**Calculated values of formation energies for crystals of space group R3m that contain arsenic**

We calculated the formation energies of 11 crystals of space group R3m that contain arsenic with PBEsol, running VASP 6.6.1, and the values are set out in the table below. No calculation was needed for the mean atomic mass, which was obtained from the formula of each crystal.

```
crystal	mean atomic mass (u)	formation energy (eV/atom)
NaAsCO	31.5	-0.334
AlGa4AsP4	50.5	-0.414
AlGa3AsP3	50.5	-0.413
Al2GaInBAs5	62.4	-0.114
Ga4SbAs2P	72.7	-0.246
AlGa4SbAs4	72.7	-0.277
Ag4As4Se7S	82.3	-0.088
In5As3N2	82.7	0.093
Ga2In5As6N	84.1	-0.097
BePbAs2	91.5	0.085
SrAg4BiAs	114.7	-0.257
```

- The formation energy and the mean atomic mass went largely together: a higher formation energy usually came with a higher mean atomic mass.
- This did not hold for Ag4As4Se7S and SrAg4BiAs. The formation energy of Ag4As4Se7S was higher (−0.088 eV/atom against −0.257 eV/atom), while its mean atomic mass was lower (82.3 u against 114.7 u).
- Among the crystals of the table, In5As3N2 had the highest formation energy, at 0.093 eV/atom, and AlGa4AsP4 the lowest, at −0.414 eV/atom.
- Crystals that contain phosphorus, of which there were 3, had a mean formation energy of −0.358 eV/atom, compared with −0.124 eV/atom for all others.